### Crystals of three elements, calculated elastic constant C13, volume per atom, elastic constant C44 and elastic constant C12

We calculated elastic constant C13, volume per atom, elastic constant C44 and elastic constant C12 for 12 crystals of three elements with PET-MAD-S 1.6, using UPET. The table gives the results.

\begin{tabular}{lrrrrr}
\hline
crystal & structure & C13 (GPa) & volume per atom (Å³) & C44 (GPa) & C12 (GPa) \\
\hline
K2IBr & P4/mmm & 7.1 & 35.74 & 11.1 & 1 \\
Sr2HfSe4 & I4/mmm & 30.5 & 29.27 & 19.5 & 21 \\
RbCu4Te3 & P4/mmm & 32.4 & 23.86 & 8.3 & 25 \\
Ge5Pb4C & R3m & 32.5 & 28.13 & 10.7 & 83 \\
Hg2AsI & R-3m & 33.4 & 27.73 & 7.3 & 40 \\
Cd2HgSe3 & P3m1 & 33.6 & 29.18 & 12.3 & 38 \\
Sb3Se2S & P-3m1 & 55.8 & 25.02 & 19.9 & 75 \\
Sc5InN6 & P4/mmm & 106.1 & 11.50 & 154.9 & 74 \\
TaNbN2 & P4/mmm & 110.6 & 10.70 & 24.1 & 321 \\
Ni2NF & P-4m2 & 130.2 & 10.17 & 36.0 & 61 \\
ScAlN2 & P-4m2 & 139.9 & 12.37 & 87.3 & 60 \\
HfNbN2 & P6\_3/mmc & 181.5 & 11.18 & 154.9 & 158 \\
\hline
\end{tabular}

Where the volume per atom is larger, the elastic constant C13 is mostly lower. Cd2HgSe3 departs from this. Its volume per atom is larger than that of RbCu4Te3 (29.18 Å³ against 23.86 Å³), yet its elastic constant C13 is higher (33.6 GPa against 32.4 GPa). Likewise, ScAlN2 combines a larger volume per atom than TaNbN2 (12.37 Å³ versus 10.70 Å³) with a higher elastic constant C13 (139.9 GPa versus 110.6 GPa). Of the crystals listed, 5 contain nitrogen. Their mean volume per atom is 11.18 Å³, compared with 28.42 Å³ for the others.